Films that contain selenium compared by mean nearest-neighbour distance and surface energy

For 14 films that contain selenium, the mean nearest-neighbour distance and surface energy were calculated with SevenNet-l3i5, using SevenNet 0.13.0. The results are collected in the table that follows.

| crystal | crystal structure | film | mean nearest-neighbour distance (Å) | surface energy (J/m²) |
|---|---|---|---|---|
| CoSe(11-20) | NiAs type | 3.5 Å | 2.34 | 0.10 |
| ZnHgSe2(11-20) | R3m | 4.2 Å | 2.47 | 0.13 |
| CuSbSe2(010) | Pnma | 10.1 Å | 2.44 | 0.18 |
| Sn2TeSe(11-20) | R-3m | 8.6 Å | 2.86 | 0.18 |
| Pb2SeS(11-20) | R-3m | 8.6 Å | 2.79 | 0.22 |
| Li2Ga2Se3S(010) | Cm | 5.9 Å | 2.36 | 0.25 |
| CdSe(110) | zinc blende | 8.8 Å | 2.63 | 0.27 |
| NaCuSe(100) | P4/nmm | 8.1 Å | 2.59 | 0.29 |
| MgCd3Se3S(11-20) | R3m | 8.5 Å | 2.56 | 0.33 |
| Cd5Se2S3(11-20) | R3m | 6.3 Å | 2.54 | 0.33 |
| ZnSe(110) | zinc blende | 10.0 Å | 2.45 | 0.37 |
| Bi2SeO2(101) | I4/mmm | 7.4 Å | 2.35 | 0.37 |
| BaSe(110) | rock salt | 4.7 Å | 3.07 | 0.42 |
| TiSe(010) | Pnma | 3.4 Å | 2.56 | 0.57 |

Of all the entries, BaSe(110) shows the largest mean nearest-neighbour distance and CoSe(11-20) the smallest: 3.07 Å against 2.34 Å. The mean nearest-neighbour distance does not appear to follow the surface energy in any recognisable way here.